This table lists the surface energy and band gap of 7 films with (001) faces, calculated with revPBE in SIESTA.

\begin{tabular}{lrrrr}
\hline
crystal & crystal structure & film & surface energy (J/m²) & band gap (eV) \\
\hline
HfO2(001) & rutile & 4.8 Å & 2.12 & 2.8 \\
NaBiO2(001) & C2/c & 4.8 Å & 0.23 & 2.3 \\
TiO2(001) & rutile & 4.4 Å & 1.76 & 1.3 \\
Ti2N(001) & rutile & 4.5 Å & 2.57 & 0.0 \\
Sr2VO4(001) & I4/mmm & 12.8 Å & 0.61 & 0.0 \\
PdSn4(001) & Ccce & 9.8 Å & 0.57 & 0.0 \\
AuSn4(001) & Ccce & 13.3 Å & 0.45 & 0.0 \\
\hline
\end{tabular}

These data do not suggest a clear dependence of the band gap on the surface energy. Within the table, the surface energy is highest for Ti2N(001), at 2.57 J/m², and lowest for NaBiO2(001), at 0.23 J/m².